## Table of crystals that contain tellurium with band gaps

The following table holds band gaps of 12 crystals that contain tellurium, as computed with HSE03 in VASP. Before these calculations, another method, r2SCAN+rVV10, relaxes the crystal structures. The mean atomic mass follows from the formula of each crystal and is no output of the calculations.

```json
[
  {"crystal": "HfTeSe", "structure": "P6_3mc", "mean atomic mass (u)": 128.4, "band gap (eV)": 0.485},
  {"crystal": "Ge2BiSbTe5", "structure": "P3m1", "mean atomic mass (u)": 123.8, "band gap (eV)": 0.652},
  {"crystal": "Ge4Te3Se", "structure": "Pmc2_1", "mean atomic mass (u)": 94.0, "band gap (eV)": 0.591},
  {"crystal": "NbTeSe", "structure": "P6_3mc", "mean atomic mass (u)": 99.8, "band gap (eV)": 0.000},
  {"crystal": "ScGe2SbTe5", "structure": "P3m1", "mean atomic mass (u)": 105.6, "band gap (eV)": 0.550},
  {"crystal": "GeSnTeSe", "structure": "Pmc2_1", "mean atomic mass (u)": 99.5, "band gap (eV)": 0.635},
  {"crystal": "ScInTe3", "structure": "Cmc2_1", "mean atomic mass (u)": 108.5, "band gap (eV)": 0.994},
  {"crystal": "GeSb4Te7", "structure": "P-3m1", "mean atomic mass (u)": 121.1, "band gap (eV)": 0.401},
  {"crystal": "SnTeSe", "structure": "P6_3mc", "mean atomic mass (u)": 108.4, "band gap (eV)": 0.000},
  {"crystal": "WTeSe", "structure": "P6_3mc", "mean atomic mass (u)": 130.1, "band gap (eV)": 1.129},
  {"crystal": "InGe2SbTe5", "structure": "P3m1", "mean atomic mass (u)": 113.3, "band gap (eV)": 0.352},
  {"crystal": "Mo2TeSe2S", "structure": "P3m1", "mean atomic mass (u)": 84.9, "band gap (eV)": 0.744}
]
```

HfTeSe and WTeSe have nearly the same mean atomic mass (128.4 u and 130.1 u), but their band gap differs clearly: 0.485 eV against 1.129 eV. For this set, knowing the mean atomic mass tells us little about the band gap. Calculations of this kind leave open whether every crystal here can be made. Some of them exist only on paper.